Fermi velocity, volume per atom and density of states near the Fermi level in crystals of the Cu3Au type

For 7 crystals of the Cu3Au type, Fermi velocity, volume per atom and density of states near the Fermi level were calculated with optB88-vdW, using VASP. The results are collected below.

| crystal | mean Fermi velocity (×10⁵ m/s) | volume per atom (Å³) | DOS within 0.2 eV of the Fermi level (states/eV per atom) |
|---|---|---|---|
| NiPt3 | 2.8 | 14.656 | 1.68 |
| FeCu3 | 1.6 | 12.066 | 1.49 |
| ZnNi3 | 2.5 | 11.409 | 1.03 |
| FeNi3 | 2.7 | 11.028 | 0.81 |
| HfIr3 | 4.8 | 15.652 | 0.72 |
| LuGa3 | 8.1 | 18.684 | 0.37 |
| LuAl3 | 7.1 | 18.367 | 0.34 |

Most crystals with a larger volume per atom also have a higher Fermi velocity, with some exceptions. The trend does not always hold. FeCu3 has a larger volume per atom than FeNi3 (12.066 Å³ against 11.028 Å³), yet its Fermi velocity is lower: 1.6 ×10⁵ m/s compared with 2.7 ×10⁵ m/s.